The table lists 7 point defects in crystals that contain cobalt with their distance to the site's neighbours and change in volume per atom. We calculate all values with PBE in GPAW.

```
crystal    crystal structure                      defect  mean distance to neighbours (Å)  change in volume (%)
FeCoMo4B4               P4/m                    12.5% Ga                           2.1297                   5.2
AlCo               CsCl type  Ir-doped, cell of 32 atoms                           2.5342                   1.4
CoGe                   P2_13  Si-doped, cell of 32 atoms                           2.6325                  -0.8
Co                  P6_3/mmc                      25% Fe                           2.5258                   2.0
Co3RhSi4                  R3  As-doped, cell of 32 atoms                           2.6459                   0.9
CoP3                    Im-3                    8.33% Te                           2.4666                   5.3
Al6CoRh                P-6m2  Sn-doped, cell of 32 atoms                           2.5698                   1.9
```

As a rule, a larger distance to the site's neighbours comes with a smaller change in volume per atom. The rule is a tendency, not a law. An exception is As-doped Co3RhSi4 against Si-doped CoGe: As-doped Co3RhSi4 has the larger distance to the site's neighbours of the two (2.6459 Å against 2.6325 Å), yet its change in volume per atom of 0.9 % is larger than that of Si-doped CoGe (-0.8 %). At the top of the change in volume per atom scale stands CoP3 with 8.33% Te, with 5.3 %. At the bottom stands Si-doped CoGe, with -0.8 %.